The table lists mean nearest-neighbour distance, density and formation energy for 12 crystals of space group I-4m2, calculated with PET-OMat-S in UPET 0.3.1. The atomic mass column is taken from the chemical formula alone.

```
crystal    mean atomic mass (u)  mean nearest-neighbour distance (Å)  density (g/cm³)  formation energy (eV/atom)
Mg5SeS4                      33                                 2.48              2.3                      -1.382
LaGeSn                      110                                 2.89              6.6                      -0.598
Al5As2P3                     38                                 2.41              2.9                      -0.563
ScGeBiTe4                   120                                 2.95              6.2                      -0.416
CdHgTeSe                    130                                 2.75              6.4                      -0.348
Ga2InAsP2                    65                                 2.45              4.6                      -0.313
Ga3AsN2                      52                                 2.09              5.7                      -0.201
Ga2TlP3                      73                                 2.44              5.2                      -0.183
Ga2InSb2P                    88                                 2.61              5.1                      -0.132
In3P2N                       70                                 2.41              5.2                      -0.037
Fe2CoNi                      57                                 2.49              8.4                       0.011
SnSb                        120                                 3.14              6.8                       0.042
```

The mean nearest-neighbour distance and the mean atomic mass tend to rise together: a larger mean nearest-neighbour distance mostly comes with a higher mean atomic mass. Mg5SeS4 does not fit this trend. Its mean nearest-neighbour distance is larger than that of In3P2N (2.48 Å against 2.41 Å), yet its mean atomic mass is lower (33 u against 70 u). Mg5SeS4 and Ga2TlP3 match in mean nearest-neighbour distance (2.48 Å against 2.44 Å) but not in mean atomic mass (33 u against 73 u). The largest mean nearest-neighbour distance belongs to SnSb (3.14 Å), the smallest to Ga3AsN2 (2.09 Å).